The following table collects the calculated formation energies of 8 crystals of space group Aem2. The calculations were carried out in GPAW at the LDA level. Mean atomic masses are included for reference. They are fixed by the formula and are not calculated quantities.

```
crystal	mean atomic mass (u)	formation energy (eV/atom)
CaCeCoO4	43	-2.77
CaCeCuO4	44	-2.66
Be2SiSnN4	28	-0.98
Mo2Si3Ge	58	-0.48
Ti2Si3Ge	42	-0.41
W2Si3Ge	87	-0.31
Hg2GeSe4	113	-0.19
In4Sb2AsP	101	-0.14
```

Of all crystals listed, In4Sb2AsP has the highest formation energy (−0.14 eV/atom) and CaCeCoO4 the lowest (−2.77 eV/atom). The mean atomic mass and the formation energy tend to rise together across the table. An exception is CaCeCoO4 compared with Be2SiSnN4. Although CaCeCoO4 has the higher mean atomic mass, 43 u against 28 u, its formation energy of −2.77 eV/atom is lower than the −0.98 eV/atom of Be2SiSnN4. A further exception is CaCeCuO4, whose mean atomic mass of 44 u is higher than the 42 u of Ti2Si3Ge, while its formation energy of −2.66 eV/atom is lower than that of Ti2Si3Ge (−0.41 eV/atom). The 4 crystals that contain germanium have a mean formation energy of −0.35 eV/atom. For the remaining crystals the mean is −1.64 eV/atom.